# A look at the volume per atom and maximum atomic spin moment of crystals that contain manganese

What follows is a table of volume per atom and maximum atomic spin moment for 11 crystals that contain manganese, all of it calculated with PBEsol in Quantum ESPRESSO.

```
crystal,structure,volume per atom (Å³),max. spin moment of an atom (μB)
MnNi,P4/mmm,10.97,2.68
Na6MnCl8,Fm-3m,23.11,4.34
Mn2PBr,R-3m,16.35,2.56
Mn3Ga,P-6m2,11.28,0.87
MgMn,CsCl type,16.38,3.44
MnFe,R-3m,10.11,0.23
Ba2Mn2Se2OF2,I4/mmm,19.24,3.84
MnFePt2,Pmmm,13.59,3.40
MnFeCoNi5,Pmm2,10.70,3.02
VMnB2,Amm2,8.44,1.31
MnNi,Amm2,10.79,2.16
```

The maximum atomic spin moment and the volume per atom largely move in step: the larger the one, the larger the other, as a rule. The tendency does not hold for MnFeCoNi5 compared with Mn3Ga. Although the maximum atomic spin moment of MnFeCoNi5 is larger (3.02 μB against 0.87 μB), its volume per atom, 10.70 Å³, is smaller than the 11.28 Å³ of Mn3Ga. Splitting the table in two, I get a mean volume per atom of 10.82 Å³ for the 3 crystals that contain nickel and of 14.81 Å³ for the rest.